Maximum atomic spin moment and density in a set of crystals of space group P6/mmm

The table below lists maximum atomic spin moment and density for 11 crystals of space group P6/mmm, all calculated with PBEsol in the unnamed code.

```
crystal,max. spin moment of an atom (μB),density (g/cm³)
CeYIr6B4,0.1,14.83
TiGa2,0.3,6.79
RuSn,0.4,9.46
CrB2,0.6,5.51
HfFe6Ge6,1.3,9.37
MnB2,2.1,5.72
MgMn6Sn6,2.3,8.09
MnSn,2.3,8.05
TbYGa4,5.9,7.22
TbYZn4,5.9,7.33
GdCu5,7.0,9.13
```

There's no obvious connection between maximum atomic spin moment and density in these numbers.